Crystals of three elements: calculated maximum atomic spin moment, Fermi velocity and density of states near the Fermi level

Using revPBE as implemented in SIESTA, we computed the maximum atomic spin moment, Fermi velocity and density of states near the Fermi level of 14 crystals of three elements. The table below summarizes these values. The calculations start from structures that had already been relaxed with PBEsol.

| crystal | max. spin moment of an atom (μB) | mean Fermi velocity (×10⁵ m/s) | DOS within 0.2 eV of the Fermi level (states/eV per atom) |
|---|---|---|---|
| Mn2PdPt (Pmmm) | 4.0 | 6.286 | 0.368 |
| MnNi2Sn (Heusler) | 3.7 | 4.717 | 0.604 |
| Fe2PdPt (Pmmm) | 3.0 | 4.560 | 0.628 |
| MnWB2 (Amm2) | 2.0 | 4.210 | 0.408 |
| FeRu2Sn (Heusler) | 3.2 | 3.846 | 0.526 |
| TaFeRu2 (Heusler) | 3.2 | 3.661 | 0.517 |
| Fe2CoPd (P4/mmm) | 2.9 | 3.623 | 0.654 |
| In2CoCu (P-6m2) | 1.0 | 3.573 | 0.642 |
| CoCuPt2 (Pmmm) | 2.0 | 3.531 | 0.868 |
| CoNiRu2 (R-3m) | 1.1 | 3.512 | 1.275 |
| CoNiPt2 (Pmmm) | 1.9 | 3.256 | 1.113 |
| Fe2NiSi (F-43m) | 2.6 | 3.093 | 0.842 |
| Ni2PdPt (Pmmm) | 0.8 | 2.605 | 1.442 |
| AlCo2Pt (Pmmm) | 1.2 | 2.293 | 1.178 |

As a rule, though not without exceptions, a larger maximum atomic spin moment goes along with a higher Fermi velocity in this set. Compare Fe2NiSi with In2CoCu. The maximum atomic spin moment is larger for Fe2NiSi (2.6 μB against 1.0 μB), but the Fermi velocity of Fe2NiSi is lower (3.093 ×10⁵ m/s against 3.573 ×10⁵ m/s). The comparison of Fe2CoPd with MnWB2 departs from the tendency as well, since Fe2CoPd has the larger maximum atomic spin moment, 2.9 μB compared with 2.0 μB, while its Fermi velocity is lower, at 3.623 ×10⁵ m/s against 4.210 ×10⁵ m/s.